# Crystals of two elements: calculated formation energy, mean nearest-neighbour distance, density and net spin moment per atom

The formation energy, mean nearest-neighbour distance, density and net spin moment per atom shown here for 7 crystals of two elements were not measured but calculated, with WC as implemented in SIESTA.

```
crystal   structure  formation energy (eV/atom)  mean nearest-neighbour distance (Å)  density (g/cm³)  net moment per atom (μB)
Fe3Au    Cu3Au type                        0.17                                2.638           11.650                       2.0
NiCu             C2                        0.04                                2.462            9.398                       0.1
CoCu             C2                        0.15                                2.439            9.326                       0.8
Fe2Ni        I4/mmm                       -0.01                                2.454            8.577                       1.9
MnZn3    Cu3Au type                       -0.05                                2.644            7.978                       0.6
Co7Si4        P-6m2                       -0.41                                2.273            7.151                       0.2
AlCo           R-3m                       -0.24                                2.474            5.938                       0.3
```

A tendency was apparent for the density to be higher in crystals whose formation energy was higher. An exception to this tendency was CoCu: its formation energy was higher than that of NiCu (0.15 eV/atom against 0.04 eV/atom), yet its density was lower (9.326 g/cm³ against 9.398 g/cm³).